Below are 17 crystals of space group P-62m that contain silicon. Their density of states near the Fermi level and lattice parameter a were calculated with r2SCAN. The program was the unnamed code. Unlike the other values, the mean atomic mass is fixed by the formula.

| crystal | mean atomic mass (u) | DOS within 0.2 eV of the Fermi level (states/eV per atom) | a (Å) |
|---|---|---|---|
| Si | 28.09 | 0.4 | 7.32 |
| YAgSi | 74.95 | 0.1 | 7.04 |
| HfMoSi | 100.84 | 1.0 | 7.03 |
| ZrTiSi | 55.73 | 0.6 | 7.03 |
| W6Si2Ge | 136.87 | 0.5 | 7.01 |
| TiReSi | 87.39 | 0.2 | 6.78 |
| TiTaSi | 85.63 | 0.8 | 6.77 |
| ZrRuSi | 73.46 | 0.4 | 6.68 |
| HfRuSi | 102.55 | 0.4 | 6.63 |
| Pt2Si | 139.41 | 0.2 | 6.47 |
| HfIrSi | 132.93 | 0.4 | 6.42 |
| TaPdSi | 105.15 | 0.8 | 6.40 |
| PdIrSi | 108.91 | 0.6 | 6.27 |
| TiNiSi | 44.88 | 0.6 | 6.11 |
| NiPdSi | 64.40 | 0.2 | 6.09 |
| TiCoSi | 44.96 | 0.6 | 5.97 |
| CoPdSi | 64.48 | 0.9 | 5.95 |

No crystal in the table has a lattice parameter a above that of Si, which is 7.32 Å. No crystal has one below that of CoPdSi, which is 5.95 Å. For these crystals, knowing the lattice parameter a does not help to guess the density of states near the Fermi level.